We consider 8 crystals that contain palladium. Their volume per atom and density were computed in VASP 6.6.1 at the PBEsol level and are listed below. The column for mean atomic mass is taken from the formula alone, not from the calculations.

```
crystal      structure  volume per atom (Å³)  density (g/cm³)  mean atomic mass (u)
La9Pd2Pt4           P1                 26.70             9.30                 149.6
CoCuAgPd          P3m1                 14.81             9.44                  84.2
ZrTi2PdSi4          Pm                 15.24             5.53                  50.7
Fe2CoPd         I4/mmm                 12.02             9.57                  69.3
Mn2Co2Ni3Pd       Pmm2                 11.25             9.41                  63.8
ZnNiAuPd        P4/nmm                 13.74            12.91                 106.9
MgPdF4            Cmmm                 12.32             4.64                  34.5
K4PdPtC4         P-3m1                 23.43             3.59                  50.6
```

The density reaches its maximum for ZnNiAuPd and its minimum for K4PdPtC4. The two values are 12.91 g/cm³ and 3.59 g/cm³. The mean atomic mass and the density tend to rise together. Where the mean atomic mass is higher, the density is mostly higher too. La9Pd2Pt4 is an exception. Its mean atomic mass is higher than that of Fe2CoPd (149.6 u against 69.3 u). Yet its density, 9.30 g/cm³, is lower than that of Fe2CoPd, 9.57 g/cm³. The density of a crystal follows from two quantities. One is the mean atomic mass, the other the volume per atom. Their quotient, in u per Å³, times 1.6605 gives g/cm³. Such calculations do not settle whether these crystals can all be made. Some have only been described on paper.